### Calculated heat capacity at 300 K, band gap and Young's modulus for crystals that contain barium

We calculated the heat capacity at 300 K, band gap and Young's modulus of 17 crystals that contain barium with PBEsol, using Quantum ESPRESSO 7.5. The results are listed below.

```
crystal,isobaric heat capacity at 300 K (J/(K·mol of atoms)),band gap (eV),Young's modulus (GPa)
BaAlGeH (P3m1),19.1,0.66,95
Ba2NbAlO6 (Fm-3m),20.1,3.07,259
BaZrO3 (I4/mcm),21.2,3.22,214
BaLiP (P6_3/mmc),23.1,0.87,75
BaSi2 (P4_332),23.2,0.00,88
BaCa3S4 (Pm-3m),24.0,1.88,87
Ba3PbF8 (Pm-3m),24.3,5.33,66
BaCuSF (P4/nmm),24.4,1.47,83
BaAgSF (P4/nmm),24.5,1.45,73
Ba4TeS3 (Pm-3m),24.8,1.74,60
BaSrTe2 (P4/mmm),25.1,1.45,49
BaLi (CsCl type),25.2,0.00,18
BaPt2 (cubic Laves),25.3,0.00,132
BaCu2Se2 (I4/mmm),25.5,0.25,67
BaICl (P4/nmm),25.5,3.45,34
BaPb (Cmcm),25.5,0.00,36
Ba2Hg (I4/mmm),25.8,0.00,27
```

The heat capacity at 300 K is highest for Ba2Hg, at 25.8 J/(K·mol of atoms), and lowest for BaAlGeH, at 19.1 J/(K·mol of atoms). The heat capacity at 300 K and the Young's modulus tend to move in opposite directions: a higher heat capacity at 300 K usually comes with a lower Young's modulus. The tendency does not hold for BaPt2 and Ba3PbF8. Although BaPt2 has a higher heat capacity at 300 K (25.3 J/(K·mol of atoms) against 24.3 J/(K·mol of atoms)), its Young's modulus of 132 GPa is higher than the 66 GPa of Ba3PbF8. Likewise, the Young's modulus of BaCu2Se2 is higher than that of BaSrTe2 (67 GPa against 49 GPa), even though BaCu2Se2 has the higher heat capacity at 300 K, 25.5 J/(K·mol of atoms) against 25.1 J/(K·mol of atoms). BaPt2 and BaICl share almost the same heat capacity at 300 K (25.3 J/(K·mol of atoms) and 25.5 J/(K·mol of atoms)). The Young's modulus still differs clearly, 132 GPa for BaPt2 against 34 GPa for BaICl.